Calculated density, volume per atom and maximum atomic spin moment of crystals that contain praseodymium

For 8 crystals that contain praseodymium, the following table gives the density, volume per atom and maximum atomic spin moment as calculated with r2SCAN in VASP. The column for mean atomic mass comes from the formula alone and not from the calculations.

\begin{tabular}{lrrrrr}
\hline
crystal & structure & density (g/cm³) & volume per atom (Å³) & max. spin moment of an atom (μB) & mean atomic mass (u) \\
\hline
PrB6 & Pm-3m & 4.8 & 10.1 & 2.10 & 29.4 \\
PrGaO3 & cubic perovskite & 7.5 & 11.4 & 1.85 & 51.7 \\
PrMg2 & I4\_1/amd & 3.7 & 28.5 & 2.23 & 63.2 \\
Pr2O3 & P-3m1 & 7.2 & 15.2 & 1.85 & 66.0 \\
Pr2SO2 & P-3m1 & 6.2 & 18.5 & 1.85 & 69.2 \\
Pr2SeO2 & P-3m1 & 6.7 & 19.5 & 1.85 & 78.6 \\
PrLuSn6 & P4/mmm & 8.2 & 26.0 & 2.18 & 128.5 \\
PrHg2 & P6/mmm & 11.6 & 25.9 & 2.14 & 180.7 \\
\hline
\end{tabular}

Crystals with a larger maximum atomic spin moment tend to have a larger volume per atom as well, though the relation is not strict. An exception is PrB6: its maximum atomic spin moment of 2.10 μB is larger than that of Pr2SO2 (1.85 μB), while its volume per atom of 10.1 Å³ is smaller than that of Pr2SO2 (18.5 Å³). Averaged over the 4 crystals that contain oxygen, the maximum atomic spin moment is 1.85 μB, compared with 2.16 μB for the rest.